Single layers compared by mean nearest-neighbour distance, minimum direct gap and ionisation energy

Below are the mean nearest-neighbour distance, minimum direct gap and ionisation energy of 16 single layers, all calculated in SIESTA 5.4.2 at the PBE level.

```
crystal,mean nearest-neighbour distance (Å),minimum direct gap (eV),ionisation energy (eV)
BN,1.46,4.561,5.9
ZnWO4,1.87,3.581,7.8
BAs,1.97,0.870,4.9
ZnSn2O3,2.16,2.234,4.6
BSb,2.17,0.413,4.5
GaS,2.38,2.493,6.1
TiSnS4,2.50,0.623,6.5
Ge2SeS,2.51,1.456,4.8
ZnCl2,2.51,4.801,7.9
PtSnSe4,2.60,1.254,5.6
In2Se3,2.76,0.752,6.2
ScSbTe2Se,2.88,1.242,5.2
Sb2Se3,2.88,0.986,5.6
InBr,3.05,2.516,4.9
CaI2,3.16,4.532,6.6
PbI2,3.29,2.964,6.3
```

At the extremes of mean nearest-neighbour distance stand PbI2 with 3.29 Å and BN with 1.46 Å. Here ionisation energy and mean nearest-neighbour distance vary without a clear connection.